The maximum atomic spin moment and formation energy in this table rest on calculations with PBE+U in VASP 6.6.1 and cover 8 crystals that contain tantalum.

| crystal | max. spin moment of an atom (μB) | formation energy (eV/atom) |
|---|---|---|
| TaCrAgO4 (P4_322) | 3.7 | −2.19 |
| RbTaCr3O9 (Pmn2_1) | 2.4 | −2.36 |
| Ta2Mn2Zn2O9 (P-3c1) | 4.6 | −2.58 |
| Ta2Zn2CrO8 (C2/c) | 3.7 | −2.65 |
| Ta2V2Mn2O9 (P-3c1) | 4.6 | −2.71 |
| Ta2CoO6 (P4_2/mnm) | 2.7 | −2.92 |
| TaCrO3F2 (Cmcm) | 2.9 | −3.00 |
| Ba3Ta2MnO9 (P-3m1) | 4.6 | −3.31 |

No crystal here exceeds TaCrAgO4 in formation energy (−2.19 eV/atom), and none falls below Ba3Ta2MnO9 (−3.31 eV/atom). The maximum atomic spin moment and the formation energy show no clear relation in this table. Among the crystals that contain chromium, 4 in number, the formation energy averages −2.55 eV/atom. Among the rest it averages −2.88 eV/atom.